**Results for crystals that contain selenium: volume per atom, density and minimum optical phonon frequency**

The table below lists the volume per atom, density and minimum optical phonon frequency of 9 crystals that contain selenium, which I calculated with PBEsol in VASP. I took the mean atomic mass directly from the formula, as it did not come out of the calculations.

| crystal | structure | volume per atom (Å³) | density (g/cm³) | min. optical phonon at Γ (cm⁻¹) | mean atomic mass (u) |
|---|---|---|---|---|---|
| MgCu2SiSe2S2 | Fmm2 | 19.85 | 4.20 | 57.22 | 50 |
| BaNa2SiSe4 | I-42m | 27.40 | 3.99 | 54.26 | 66 |
| Zn3BeSe4 | P3m1 | 21.06 | 5.14 | 40.93 | 65 |
| LiCdAgSiSe4 | I-4 | 24.20 | 4.90 | 35.63 | 71 |
| Bi3SbTe5Se | Cm | 32.24 | 7.55 | 34.01 | 147 |
| CdPbSe2 | P-4m2 | 33.31 | 5.95 | 30.70 | 119 |
| Ca4Te3Se | P-4m2 | 35.51 | 3.64 | 24.07 | 78 |
| Sn3TeSe2 | I4/mmm | 27.94 | 6.36 | -27.66 | 107 |
| CdPb3Te3Se | Pmmm | 30.52 | 8.13 | -33.44 | 149 |

The minimum optical phonon frequency ranged from -33.44 cm⁻¹ for CdPb3Te3Se up to 57.22 cm⁻¹ for MgCu2SiSe2S2. There was a general tendency for a higher minimum optical phonon frequency to go with a lower mean atomic mass.

Bi3SbTe5Se and Ca4Te3Se did not fit this. The minimum optical phonon frequency of Bi3SbTe5Se was higher (34.01 cm⁻¹ against 24.07 cm⁻¹), but its mean atomic mass was higher, 147 u against 78 u. The 4 crystals that contain tellurium had a mean minimum optical phonon frequency of -0.75 cm⁻¹, against 43.75 cm⁻¹ for the rest. In the phonon table, a negative frequency stood for an imaginary one, which meant the structure was not stable in this form. Whether all of these crystals can be made was not something the calculations could show, and a few exist only on paper.